## The volume per atom, maximum zone-centre phonon frequency without LO shift and minimum optical phonon frequency of crystals that contain molybdenum

The table lists the volume per atom, maximum zone-centre phonon frequency without LO shift and minimum optical phonon frequency of 11 crystals that contain molybdenum. The values were calculated with PET-OMat-S in UPET.

| crystal | volume per atom (Å³) | max. phonon at Γ, no LO shift (cm⁻¹) | min. optical phonon at Γ (cm⁻¹) |
|---|---|---|---|
| NbMo3Si3Ge (Pm) | 15.52 | 417.0 | 99 |
| W2MoSi5Ge (Cm) | 13.92 | 413.4 | 128 |
| CrMoSe6 (Fm-3m) | 28.80 | 245.4 | −182 |
| NbW2Mo (P4mm) | 16.53 | 251.2 | 127 |
| Ru6WMo (P-6m2) | 14.29 | 214.8 | 86 |
| RuMoN2 (P-6m2) | 10.36 | 628.6 | −207 |
| AlRu2Mo3 (P4/mmm) | 14.94 | 338.0 | 85 |
| MoO3 (ReO3 type) | 13.88 | 522.5 | −319 |
| CrW2MoN4 (Cm) | 9.70 | 639.6 | 94 |
| Ti2NiMo (P4/mmm) | 14.74 | 295.3 | 118 |
| WMoGe (P3m1) | 15.97 | 231.1 | 31 |

The volume per atom of CrMoSe6 is 28.80 Å³. This is the largest value in the table. The volume per atom of CrW2MoN4 is the smallest, at 9.70 Å³. The maximum zone-centre phonon frequency without LO shift and the volume per atom tend to move in opposite directions. A higher maximum zone-centre phonon frequency without LO shift usually goes with a smaller volume per atom. NbMo3Si3Ge goes against this tendency when set beside Ru6WMo. Its maximum zone-centre phonon frequency without LO shift is higher (417.0 cm⁻¹ against 214.8 cm⁻¹). Its volume per atom is larger (15.52 Å³ against 14.29 Å³). An imaginary phonon frequency appears in the table as a negative value. Where one occurs, the structure is not stable in its present form. Whether all of these crystals can be made is not shown by such calculations. Some of them exist only on paper.